For 7 point defects in crystals that contain bismuth, the substitution energy and change in volume per atom were calculated at the PBEsol level using the unnamed code. The results are collected in the following table.

| crystal | crystal structure | defect | substitution energy (eV) | change in volume (%) |
|---|---|---|---|---|
| Pd9Sn2Bi | P4/mmm | Zn-doped, cell of 24 atoms | 0.632 | -1.50 |
| YBi2BrO4 | P4/mmm | S-doped, cell of 32 atoms | 2.488 | -2.17 |
| Sc2BiP | P6_3/mmc | Sb-doped, cell of 32 atoms | -0.401 | -0.39 |
| B3BiO6 | C2 | Sn-doped, cell of 40 atoms | 4.521 | 5.00 |
| Mg3BiSb | P3m1 | Li-doped, −0.8% biaxial strain in the (0001) plane, cell of 30 atoms | -0.129 | -0.30 |
| ThBiSe | P4/nmm | Zr-doped, cell of 24 atoms | 1.747 | -0.64 |
| AlIn3BiAs3 | Amm2 | Se-doped, cell of 32 atoms | -1.420 | -1.23 |

The change in volume per atom and the substitution energy show no clear relation in this table. Reading down the change in volume per atom column, the largest value is that of Sn-doped B3BiO6, 5.00 %, and the smallest value is that of S-doped YBi2BrO4, -2.17 %.

The defects carry no charge. Atoms added or removed are exchanged with the pure elements.